## Table of band gaps for crystals that contain titanium

I calculated the band gaps of 8 crystals that contain titanium with PBEsol, using FLEUR, and collect the results in the table below. I took the crystal structures from earlier relaxations performed with PBE. The mean atomic mass follows from the formula and does not depend on the calculations.

\begin{tabular}{lrrr}
\hline
crystal & structure & mean atomic mass (u) & band gap (eV) \\
\hline
LiLaTi2O6 & P4/mmm & 33.76 & 1.961 \\
KLiTiN2 & P-4m2 & 24.38 & 1.877 \\
CaTiO3 & cubic perovskite & 27.19 & 1.830 \\
SrTiO3 & cubic perovskite & 36.70 & 1.775 \\
Ba2TiTaO6 & P4/mmm & 59.95 & 0.000 \\
TiNi3Cu3W & Pmm2 & 74.80 & 0.000 \\
TiTa3Ru4 & Cmmm & 124.37 & 0.000 \\
TiTaRu2 & P4/mmm & 107.74 & 0.000 \\
\hline
\end{tabular}

- Averaged over the 3 crystals that contain tantalum, the band gap is 0.000 eV. For the other crystals the mean is 1.489 eV.
- On the whole, the band gap falls as the mean atomic mass rises: where the mean atomic mass is higher, the band gap is mostly smaller.
- The trend breaks down for LiLaTi2O6 relative to KLiTiN2. Its mean atomic mass is higher, at 33.76 u against 24.38 u, but its band gap is larger, at 1.961 eV against 1.877 eV.